**Change in volume per atom and substitution energy across a set of tantalum-doped crystals**

In UPET, with PET-OMAD-S, the change in volume per atom and substitution energy were calculated for 7 tantalum-doped crystals, and the table reports the results.

```
crystal,crystal structure,defect,change in volume (%),substitution energy (eV)
Sc2C,CdI2 type,"Ta-doped, cell of 27 atoms",-2.195,-0.19
HfTiSi4,F222,"Ta-doped, cell of 36 atoms",-0.937,-0.14
YNbN2,P6_3/mmc,"Ta-doped, cell of 32 atoms",-0.062,-0.08
Nb4Al2CN,P-3m1,"Ta-doped, cell of 32 atoms",-0.077,-0.06
VCoSi,I-4m2,"Ta-doped, −1% biaxial strain in the (001) plane, cell of 24 atoms",0.964,0.04
Hf3Si3P8,Imm2,"Ta-doped, cell of 28 atoms",-2.541,0.76
ZrCu4Ag,F-43m,"Ta-doped, cell of 24 atoms",-1.204,1.45
```

The substitution energy ranges from −0.19 eV for Ta-doped Sc2C to 1.45 eV for Ta-doped ZrCu4Ag. For these crystals, knowing the change in volume per atom says little about the substitution energy.

For the defects, which are neutral, the energies assume that atoms are exchanged with the pure elements.